Each of the 17 crystals of space group Cm in the table has its effective hole mass, Debye temperature and maximum zone-centre phonon frequency without LO shift listed, as calculated with PBEsol in the unnamed plane-wave code.

| crystal | hole mass (mₑ) | elastic Debye temperature (K) | max. phonon at Γ, no LO shift (cm⁻¹) |
|---|---|---|---|
| TaNbAl2O8 | 2.8 | 565.64 | 935.0 |
| CaMg3Se4 | 0.7 | 169.30 | 299.4 |
| CaCu2SiSeS3 | 0.6 | 275.57 | 508.9 |
| Sc3AlInN5 | 0.6 | 763.26 | 638.8 |
| Sc3AlGaN5 | 0.5 | 811.60 | 693.0 |
| AlInBP3 | 0.3 | 478.83 | 685.4 |
| B4SbAsP2 | 0.3 | 715.11 | 767.7 |
| ZnCd3HgS5 | 0.3 | 223.35 | 306.4 |
| AlGaInP3 | 0.2 | 393.43 | 424.3 |
| AlGa2In2P5 | 0.2 | 374.46 | 418.1 |
| AlGa5As2P4 | 0.2 | 403.05 | 427.3 |
| Zn2CdTe2Se | 0.2 | 209.93 | 208.4 |
| Sc2Ge2Te4Se | 0.1 | 249.13 | 229.0 |
| GaIn3P4 | 0.1 | 319.41 | 351.9 |
| AlIn5As2P4 | 0.1 | 293.90 | 395.0 |
| ZnCd3HgTe5 | 0.1 | 164.66 | 174.2 |
| Ga3SbAsP | 0.1 | 325.92 | 349.5 |

There is a tendency for the maximum zone-centre phonon frequency without LO shift to be higher in crystals whose Debye temperature is higher. Compare AlGa2In2P5 with CaCu2SiSeS3. With 374.46 K, AlGa2In2P5 has a higher Debye temperature than CaCu2SiSeS3 (275.57 K), and still its maximum zone-centre phonon frequency without LO shift of 418.1 cm⁻¹ is lower than that of CaCu2SiSeS3, which is 508.9 cm⁻¹. Averaged over the 3 crystals that contain scandium, the Debye temperature is 608.00 K, against 350.90 K for the rest.